Listed below are the net spin moments per atom of 10 crystals of three elements. The values were calculated with the unnamed plane-wave code at the r2SCAN+D3(BJ)-ATM level. The crystal structures were not relaxed in these calculations but taken from a prior relaxation with PBE. The mean atomic mass column is determined by the formula of each crystal, not by the calculations.

```
crystal  structure  net moment per atom (μB)  mean atomic mass (u)
TaVSe5          Pm                     0.066                 89.54
Ti2NbO6      P-3m1                     0.111                 31.63
TiTaO4      P2_1/c                     0.165                 48.80
TiVO4           Pc                     0.167                 27.13
TiVO4       Pmn2_1                     0.167                 27.13
TiVO4         Imm2                     0.167                 27.13
TiVO4        I-4m2                     0.167                 27.13
VNCl          Cmmm                     0.239                 33.47
NbVO4         Pmma                     0.273                 34.64
NbV2O6       P-3m1                     0.333                 32.31
```

Among the crystals listed, NbV2O6 exhibits the largest net spin moment per atom, at 0.333 μB, while TaVSe5 exhibits the smallest, at 0.066 μB. The net spin moment per atom and the mean atomic mass of the listed crystals do not appear to be correlated in any clear way. When the crystals are divided according to whether they contain niobium, mean net spin moments per atom of 0.239 μB (for the 3 that do) and 0.163 μB (for the others) are obtained.